# Overview of maximum zone-centre phonon frequency without LO shift, mean nearest-neighbour distance and density for crystals of two elements

The table below lists the maximum zone-centre phonon frequency without LO shift, mean nearest-neighbour distance and density of 8 crystals of two elements, all calculated with PET-MAD-S 1.6 in UPET.

```
crystal,"max. phonon at Γ, no LO shift (cm⁻¹)",mean nearest-neighbour distance (Å),density (g/cm³)
Li2S3 (Cmc2_1),480.9,2.260,1.93
Si9Ge5 (Cm),490.6,2.373,3.48
SiSn (Pmm2),414.2,2.559,4.48
SnS2 (Pa-3),319.4,2.591,4.77
Zn2Sn (antifluorite),135.8,2.748,6.49
AgF (rock salt),201.6,2.462,7.06
ZnPd (CsCl type),190.4,2.626,10.23
Pt3Ru7 (Amm2),237.8,2.669,15.32
```

Of all crystals in the table, Pt3Ru7 has the highest density (15.32 g/cm³) and Li2S3 the lowest density (1.93 g/cm³). There is a rough trend that the maximum zone-centre phonon frequency without LO shift is lower where the density is higher. Pt3Ru7 and Zn2Sn go the other way. Although the density of Pt3Ru7 (15.32 g/cm³) is higher than that of Zn2Sn (6.49 g/cm³), the maximum zone-centre phonon frequency without LO shift of Pt3Ru7 (237.8 cm⁻¹) is higher than that of Zn2Sn (135.8 cm⁻¹).